**The Poisson's ratio and lattice parameter c of crystals of space group P2_1**

Using UPET and PET-OMat-S+D3(BJ), I worked out the Poisson's ratio and lattice parameter c of 7 crystals of space group P2_1. The results are gathered in the table.

| crystal | Poisson's ratio | c (Å) |
|---|---|---|
| AlInAsN3 | 0.306 | 5.5457 |
| AlInBN3 | 0.250 | 5.3175 |
| Co2SbAsS2 | 0.235 | 5.6493 |
| ScGaInN3 | 0.326 | 5.9420 |
| HfVO4 | 0.260 | 5.0560 |
| ScAlInN3 | 0.320 | 5.8858 |
| YAlInN3 | 0.334 | 6.0649 |

YAlInN3 has the highest Poisson's ratio here (0.334), while Co2SbAsS2 sits at the other end with 0.235. Crystals with a higher Poisson's ratio mostly turn out to have a larger lattice parameter c as well. The rule does not hold for HfVO4 compared with Co2SbAsS2. Its Poisson's ratio is higher (0.260 versus 0.235), but its lattice parameter c is smaller (5.0560 Å versus 5.6493 Å).